### Worked example with crystals that contain lutetium and their formation energy, elastic constant C13 and longitudinal speed of sound

Each row of the table below is one of 6 crystals that contain lutetium. The columns give the formation energy, elastic constant C13 and longitudinal speed of sound, which we calculated with PBEsol in VASP.

| crystal | structure | formation energy (eV/atom) | C13 (GPa) | longitudinal speed of sound (km/s) |
|---|---|---|---|---|
| LuInN2 | I4_1/amd | -0.882 | 126 | 5.6 |
| Lu2ScAlO6 | R3 | -3.408 | 115 | 6.2 |
| LuYO3 | R32 | -3.621 | 100 | 5.7 |
| LuZnAgP2 | P3m1 | -0.672 | 62 | 4.6 |
| KLuF4 | R-3m | -3.758 | 33 | 4.4 |
| LuTeF | R-3m | -2.426 | 31 | 3.6 |

In this set of crystals, the formation energy told us little about the elastic constant C13. We saw no clear pattern between them. The formation energy was highest for LuZnAgP2 at -0.672 eV/atom and lowest for KLuF4 at -3.758 eV/atom.